# Calculated volume per atom and formation energy of crystals of four elements

This table collects calculated volume per atom and formation energy for 8 crystals of four elements, obtained with r2SCAN+D3(BJ) in GPAW 26.7.0.

```
crystal,volume per atom (Å³),formation energy (eV/atom)
AlBSbAs (R3m),20.442,-0.053
Ga3BP3N (Amm2),15.691,-0.377
HfWTe2Se2 (P-6m2),24.764,-0.562
Ga8TeSe6S (Cm),24.849,-0.659
W4TeSe4S3 (P3m1),20.014,-0.674
TiPtTe2S2 (P2/m),23.440,-0.766
WMoSe3S (P3m1),19.756,-0.767
ZrPtSe2S2 (Pm),21.925,-1.039
```

Among these crystals, the formation energy is highest for AlBSbAs (−0.053 eV/atom) and lowest for ZrPtSe2S2 (−1.039 eV/atom). No clear trend links the volume per atom to the formation energy here. The mean formation energy is −0.781 eV/atom for the 5 crystals that contain sulfur and −0.331 eV/atom for the others.